### Calculated outward shift of the neighbours and maximum shift of a host atom for iridium vacancies in crystals that contain oxygen

The table below lists outward shift of the neighbours and maximum shift of a host atom for 11 iridium vacancies in crystals that contain oxygen. All values are calculated, using PBE in VASP 6.6.1.

| crystal | crystal structure | defect | mean outward shift of neighbours (Å) | max. shift of a host atom (Å) |
|---|---|---|---|---|
| Li2IrOsO6 | R-3 | Ir vacancy, cell of 39 atoms | 0.16 | 1.3 |
| CaIrO3 | Cmcm | Ir vacancy, cell of 29 atoms | 0.20 | 0.5 |
| SrIrO3 | Cmcm | Ir vacancy, cell of 29 atoms | 0.24 | 0.5 |
| TiIr2RuO8 | Cmm2 | Ir vacancy (site 2 of 2), cell of 23 atoms | 0.16 | 0.3 |
| TiIrO4 | Cmmm | Ir vacancy, cell of 23 atoms | 0.18 | 0.3 |
| Ir2RuWO8 | Cmmm | Ir vacancy, cell of 23 atoms | 0.17 | 0.2 |
| TiIr3O8 | P2/m | Ir vacancy (site 1 of 2), cell of 23 atoms | 0.16 | 0.2 |
| Ir3WO8 | Immm | Ir vacancy (site 1 of 2), cell of 23 atoms | 0.13 | 0.2 |
| IrO2 | P4_2/mnm | Ir vacancy, cell of 23 atoms | 0.10 | 0.1 |
| RhIrO4 | Cmmm | Ir vacancy, cell of 23 atoms | 0.10 | 0.1 |
| IrWO6 | P4/mmm | Ir vacancy, cell of 31 atoms | 0.07 | 0.1 |

The Ir vacancy in SrIrO3 has the largest outward shift of the neighbours, at 0.24 Å. The Ir vacancy in IrWO6 has the smallest, at 0.07 Å. There is a rough trend. A larger maximum shift of a host atom mostly comes with a larger outward shift of the neighbours. It doesn't hold for every pair. The Ir vacancy in Li2IrOsO6 has a maximum shift of a host atom of 1.3 Å and the Ir vacancy in TiIrO4 one of 0.3 Å. Still, the outward shift of the neighbours of the Ir vacancy in Li2IrOsO6 (0.16 Å) is smaller than that of the Ir vacancy in TiIrO4 (0.18 Å).